**A table of ionisation energy and band gap for films with (10-10) faces**

We look at 8 films with (10-10) faces in this table. The columns hold the ionisation energy and band gap. Every value was calculated with VASP using HSE06. The structures used here were not relaxed with the same method. They had been relaxed with PBE first.

| crystal | crystal structure | film | ionisation energy (eV) | band gap (eV) |
|---|---|---|---|---|
| LiCl(10-10) | wurtzite | 3.4 Å | 8.6 | 7.24 |
| BN(10-10) | wurtzite | 11.1 Å | 7.3 | 5.22 |
| ScAl3O6(10-10) | P-3m1 | 8.2 Å | 7.4 | 4.69 |
| AlP(10-10) | wurtzite | 6.7 Å | 6.2 | 2.59 |
| ScAlN2(10-10) | R-3m | 3.5 Å | 4.7 | 2.34 |
| Si(10-10) | R-3 | 6.1 Å, H-capped | 5.5 | 2.18 |
| CdS(10-10) | P6_3mc | 10.9 Å | 6.3 | 2.10 |
| HgS(10-10) | wurtzite | 14.7 Å | 6.1 | 1.03 |

For LiCl(10-10) the ionisation energy is 8.6 eV. No crystal in the table goes above that. For ScAlN2(10-10) it is 4.7 eV, and none goes below. Now compare ionisation energy and band gap. Crystals with a higher ionisation energy mostly have a larger band gap as well. This is a tendency, not a strict rule. Here is a case that breaks the rule. CdS(10-10) has an ionisation energy of 6.3 eV, ScAlN2(10-10) one of 4.7 eV. So the ionisation energy is higher for CdS(10-10). Its band gap is 2.10 eV, though, and that is smaller than 2.34 eV for ScAlN2(10-10).